### Films with (11-20) faces, with calculated ionisation energy, band gap and electron affinity

CP2K 2026.2 was used to calculate the ionisation energy, band gap and electron affinity of 14 films with (11-20) faces with revPBE+D3(BJ), and the results were entered in the table. The geometries used here came from an earlier relaxation with PBEsol.

| crystal | crystal structure | film | ionisation energy (eV) | band gap (eV) | electron affinity (eV) |
|---|---|---|---|---|---|
| ZnSiN2(11-20) | P3m1 | 9.1 Å | 5.005 | 1.15 | 3.86 |
| MgZnCd2S4(11-20) | P3m1 | 4.0 Å | 6.321 | 2.96 | 3.37 |
| NaBiS2(11-20) | R-3m | 4.0 Å | 4.784 | 2.36 | 2.42 |
| AlCuTe2(11-20) | P3m1 | 6.4 Å | 5.027 | 0.23 | 4.79 |
| Al5SbAs4(11-20) | R3m | 8.2 Å | 5.172 | 0.96 | 4.21 |
| GaAlAs2(11-20) | R3m | 12.1 Å | 5.070 | 0.98 | 4.09 |
| MgO(11-20) | wurtzite | 8.3 Å | 5.263 | 3.02 | 2.25 |
| InGaZnO4(11-20) | R3m | 5.0 Å | 5.696 | 1.26 | 4.43 |
| CdTe(11-20) | wurtzite | 4.6 Å | 5.463 | 2.63 | 2.83 |
| LaLuCO(11-20) | R3m | 3.6 Å | 2.118 | 0.42 | 1.70 |
| Li2SnN2(11-20) | P-3m1 | 4.9 Å | 4.135 | 0.49 | 3.64 |
| GaIn3AsN3(11-20) | P3m1 | 5.4 Å | 4.689 | 0.18 | 4.51 |
| AlGa2In2P5(11-20) | R3m | 7.9 Å | 5.356 | 1.41 | 3.95 |
| AlGaSbP(11-20) | R3m | 8.2 Å | 5.013 | 0.98 | 4.03 |

Of the crystals listed, MgO(11-20) had the largest band gap, 3.02 eV, and GaIn3AsN3(11-20) had the smallest band gap, 0.18 eV. A larger band gap mostly went together with a higher ionisation energy.

An exception was NaBiS2(11-20): its band gap of 2.36 eV was larger than the 0.96 eV of Al5SbAs4(11-20), yet its ionisation energy, 4.784 eV, was lower than that of Al5SbAs4(11-20), 5.172 eV. Another exception was found for MgO(11-20) and InGaZnO4(11-20). Although MgO(11-20) had the larger band gap, at 3.02 eV compared with 1.26 eV for InGaZnO4(11-20), its ionisation energy (5.263 eV) was lower than that of InGaZnO4(11-20) (5.696 eV). The 3 crystals that contain nitrogen had a mean band gap of 0.61 eV, the others a mean of 1.56 eV.